### Silicon-doped crystals: maximum atomic spin moment and substitution energy

The following table gives maximum atomic spin moment and substitution energy for 8 silicon-doped crystals, as calculated by VASP at the PBEsol level.

| crystal | crystal structure | defect | max. spin moment of an atom (μB) | substitution energy (eV) |
|---|---|---|---|---|
| MoPO5 | P4/n | Si-doped, cell of 28 atoms | 0.606 | -1.45 |
| FeCo2Ge | Heusler | Si-doped, cell of 32 atoms | 2.762 | -0.81 |
| CsFe2As2 | I4/mmm | Si-doped, cell of 25 atoms | 1.342 | 0.92 |
| TaAlO4 | Cmmm | Si-doped, cell of 24 atoms | 0.300 | 1.37 |
| BPO4 | I-4 | Si-doped, cell of 30 atoms | 0.166 | 1.39 |
| Ca2NCl | R-3m | Si-doped, cell of 28 atoms | 0.202 | 4.19 |
| TaNbAl2N4O2 | P1 | Si-doped, cell of 30 atoms | 0.178 | 5.22 |
| BN | Cmc2_1 | Si-doped, +1% biaxial strain in the (11-20) plane, cell of 32 atoms | 0.193 | 11.14 |

Crystals with a larger maximum atomic spin moment tend to have a lower substitution energy. The tendency does not hold for Si-doped BN compared with Si-doped BPO4. Although Si-doped BN has the larger maximum atomic spin moment (0.193 μB, against 0.166 μB for Si-doped BPO4), its substitution energy of 11.14 eV is higher than the 1.39 eV of Si-doped BPO4. Crystals that contain nitrogen (3 entries) have a mean substitution energy of 6.85 eV, the others one of 0.28 eV. The largest value of substitution energy belongs to Si-doped BN (11.14 eV), the smallest to Si-doped MoPO5 (-1.45 eV). Each defect is neutral, and its energy is computed for atoms exchanged with the pure elements.